## The longitudinal speed of sound, mean nearest-neighbour distance, density and minimum direct gap of crystals that contain nitrogen as calculated

The longitudinal speed of sound, mean nearest-neighbour distance, density and minimum direct gap shown in the table for 9 crystals that contain nitrogen are not measured but computed, using LAK as implemented in VASP 6.6.1.

\begin{tabular}{lrrrr}
\hline
crystal & longitudinal speed of sound (km/s) & mean nearest-neighbour distance (Å) & density (g/cm³) & minimum direct gap (eV) \\
\hline
BN (zinc blende) & 16.42 & 1.57 & 3.5 & 9.7 \\
ScN (rock salt) & 10.30 & 2.27 & 4.2 & 1.5 \\
YScAlN3 (P3m1) & 8.69 & 2.23 & 4.8 & 2.2 \\
YGaN2 (P-4m2) & 6.00 & 2.09 & 5.1 & 2.3 \\
Sc3InN4 (Pm-3m) & 8.59 & 2.29 & 5.3 & 1.3 \\
GaN (zinc blende) & 7.01 & 1.97 & 5.9 & 2.3 \\
ScInN2 (P4/mmm) & 7.38 & 2.30 & 6.3 & 1.6 \\
GaN (rock salt) & 6.83 & 2.13 & 7.2 & 3.4 \\
InN (rock salt) & 6.00 & 2.35 & 8.2 & 1.3 \\
\hline
\end{tabular}

The table suggests that the density runs against the longitudinal speed of sound, so that a higher longitudinal speed of sound generally goes along with a lower density. ScInN2 and YGaN2 run against this tendency. ScInN2 has the higher longitudinal speed of sound (7.38 km/s against 6.00 km/s), while its density of 6.3 g/cm³ is higher than the 5.1 g/cm³ of YGaN2. A mean longitudinal speed of sound of 6.61 km/s is found for the 3 crystals that contain gallium, against 9.56 km/s for all the rest.